Point defects in crystals that contain titanium: calculated defect formation energy, maximum shift of a host atom, outward shift of the neighbours and gap between filled and empty levels

The following table reports the defect formation energy, maximum shift of a host atom, outward shift of the neighbours and gap between filled and empty levels of 10 point defects in crystals that contain titanium. All values were computed at the PBE+D3(BJ) level with VASP 6.6.1.

```json
[
  {"crystal": "Ti2BrN2Cl", "crystal structure": "R3m", "defect": "Ti vacancy (site 2 of 2), cell of 23 atoms", "defect formation energy (eV)": 10.38, "max. shift of a host atom (Å)": 0.190, "mean outward shift of neighbours (Å)": 0.152, "gap between filled and empty levels (eV)": 0.000},
  {"crystal": "TiSn2Se6", "crystal structure": "P-3m1", "defect": "Sn-on-Ti antisite, cell of 36 atoms", "defect formation energy (eV)": 2.21, "max. shift of a host atom (Å)": 0.133, "mean outward shift of neighbours (Å)": 0.129, "gap between filled and empty levels (eV)": 0.000},
  {"crystal": "TiSnSeS3", "crystal structure": "P3m1", "defect": "Sn-on-Se antisite, cell of 24 atoms", "defect formation energy (eV)": 1.58, "max. shift of a host atom (Å)": 0.166, "mean outward shift of neighbours (Å)": 0.066, "gap between filled and empty levels (eV)": 0.000},
  {"crystal": "TiBrN", "crystal structure": "Pmmn", "defect": "Br vacancy, cell of 23 atoms", "defect formation energy (eV)": 2.46, "max. shift of a host atom (Å)": 0.211, "mean outward shift of neighbours (Å)": 0.152, "gap between filled and empty levels (eV)": 0.000},
  {"crystal": "TiIN", "crystal structure": "Pmmn", "defect": "N vacancy, cell of 23 atoms", "defect formation energy (eV)": 2.34, "max. shift of a host atom (Å)": 0.366, "mean outward shift of neighbours (Å)": 0.117, "gap between filled and empty levels (eV)": 0.000},
  {"crystal": "HfTiS4", "crystal structure": "P-3m1", "defect": "Ti-on-Hf antisite, cell of 24 atoms", "defect formation energy (eV)": 0.83, "max. shift of a host atom (Å)": 0.075, "mean outward shift of neighbours (Å)": -0.075, "gap between filled and empty levels (eV)": 0.076},
  {"crystal": "Hf2TiS6", "crystal structure": "P-3m1", "defect": "Ti-on-Hf antisite, cell of 36 atoms", "defect formation energy (eV)": 0.93, "max. shift of a host atom (Å)": 0.077, "mean outward shift of neighbours (Å)": -0.075, "gap between filled and empty levels (eV)": 0.232},
  {"crystal": "TiPBr", "crystal structure": "P3m1", "defect": "Ti vacancy, cell of 26 atoms", "defect formation energy (eV)": 3.72, "max. shift of a host atom (Å)": 1.197, "mean outward shift of neighbours (Å)": 0.343, "gap between filled and empty levels (eV)": 0.234},
  {"crystal": "Hf2TiSe3S3", "crystal structure": "P3m1", "defect": "Ti vacancy, cell of 35 atoms", "defect formation energy (eV)": 5.29, "max. shift of a host atom (Å)": 0.963, "mean outward shift of neighbours (Å)": 0.197, "gap between filled and empty levels (eV)": 0.258},
  {"crystal": "TiSnSe4", "crystal structure": "P3m1", "defect": "Se-on-Ti antisite, cell of 24 atoms", "defect formation energy (eV)": 3.63, "max. shift of a host atom (Å)": 0.124, "mean outward shift of neighbours (Å)": 0.050, "gap between filled and empty levels (eV)": 0.337}
]
```

Those 3 crystals that contain bromine show a mean outward shift of the neighbours of 0.216 Å, whereas the others show 0.058 Å. There is a tendency for the maximum shift of a host atom to increase along with the outward shift of the neighbours: crystals with a larger outward shift of the neighbours mostly have a larger maximum shift of a host atom. An exception is the Ti vacancy in Ti2BrN2Cl: its outward shift of the neighbours (0.152 Å) is larger than that of the N vacancy in TiIN (0.117 Å), yet its maximum shift of a host atom (0.190 Å) is smaller than that of the N vacancy in TiIN (0.366 Å).

All defects are neutral, and their energies refer to the exchange of atoms with the pure elements.